# Calculated longitudinal speed of sound and heat capacity at 300 K of crystals that contain vanadium

Below are calculated values of longitudinal speed of sound and heat capacity at 300 K for 10 crystals that contain vanadium. All calculations used PBEsol in VASP 6.6.1.

```json
[
  {"crystal": "V2MoB6 (R-3m)", "longitudinal speed of sound (km/s)": 9.976, "isobaric heat capacity at 300 K (J/(K·mol of atoms))": 16},
  {"crystal": "TaV2B6 (R-3m)", "longitudinal speed of sound (km/s)": 8.856, "isobaric heat capacity at 300 K (J/(K·mol of atoms))": 16},
  {"crystal": "VAl3 (I4/mmm)", "longitudinal speed of sound (km/s)": 8.390, "isobaric heat capacity at 300 K (J/(K·mol of atoms))": 22},
  {"crystal": "VH2 (fluorite)", "longitudinal speed of sound (km/s)": 8.124, "isobaric heat capacity at 300 K (J/(K·mol of atoms))": 9},
  {"crystal": "Hf2VB6 (R-3m)", "longitudinal speed of sound (km/s)": 7.830, "isobaric heat capacity at 300 K (J/(K·mol of atoms))": 16},
  {"crystal": "Ta2VB6 (R-3m)", "longitudinal speed of sound (km/s)": 7.721, "isobaric heat capacity at 300 K (J/(K·mol of atoms))": 16},
  {"crystal": "VAl (Cmmm)", "longitudinal speed of sound (km/s)": 7.530, "isobaric heat capacity at 300 K (J/(K·mol of atoms))": 23},
  {"crystal": "LaVO4 (I4_1/amd)", "longitudinal speed of sound (km/s)": 5.886, "isobaric heat capacity at 300 K (J/(K·mol of atoms))": 19},
  {"crystal": "VW (Fd-3m)", "longitudinal speed of sound (km/s)": 5.133, "isobaric heat capacity at 300 K (J/(K·mol of atoms))": 24},
  {"crystal": "ZrV2 (cubic Laves)", "longitudinal speed of sound (km/s)": 5.033, "isobaric heat capacity at 300 K (J/(K·mol of atoms))": 26}
]
```

The longitudinal speed of sound and the heat capacity at 300 K tend to move in opposite directions. Where the longitudinal speed of sound is higher, the heat capacity at 300 K is mostly lower. VAl3 departs from the tendency relative to Ta2VB6: a higher longitudinal speed of sound (8.390 km/s against 7.721 km/s) with a higher heat capacity at 300 K (22 J/(K·mol of atoms) against 16 J/(K·mol of atoms)). Averaged over the 4 crystals that contain boron, the longitudinal speed of sound is 8.596 km/s. Over the remaining crystals it is 6.683 km/s.